**Table: shear modulus and elastic constant C11 of crystals that contain bromine**

Below are the shear modulus and elastic constant C11 of 7 crystals that contain bromine. All values come from PET-OMAD-S calculations run in UPET.

| crystal | structure | shear modulus (GPa) | C11 (GPa) |
|---|---|---|---|
| K2SeBr6 | Fm-3m | 6.88 | 20.5 |
| AgBr | rock salt | 9.37 | 74.3 |
| CsSnBrCl2 | P4/mmm | 9.65 | 56.3 |
| Na6CdBr8 | Fm-3m | 10.21 | 35.1 |
| MgSn2Br6 | P-31m | 11.01 | 43.1 |
| Y3Si2Br | P-3m1 | 32.20 | 88.4 |
| MgZr2BrN3 | P4/mmm | 74.77 | 329.8 |

In general, a higher elastic constant C11 goes with a higher shear modulus in this table. AgBr is an exception to this: its elastic constant C11 is higher than that of Na6CdBr8 (74.3 GPa against 35.1 GPa), yet its shear modulus is lower (9.37 GPa against 10.21 GPa). Of the crystals in the table, MgZr2BrN3 has the highest shear modulus, at 74.77 GPa, and K2SeBr6 has the lowest shear modulus, at 6.88 GPa.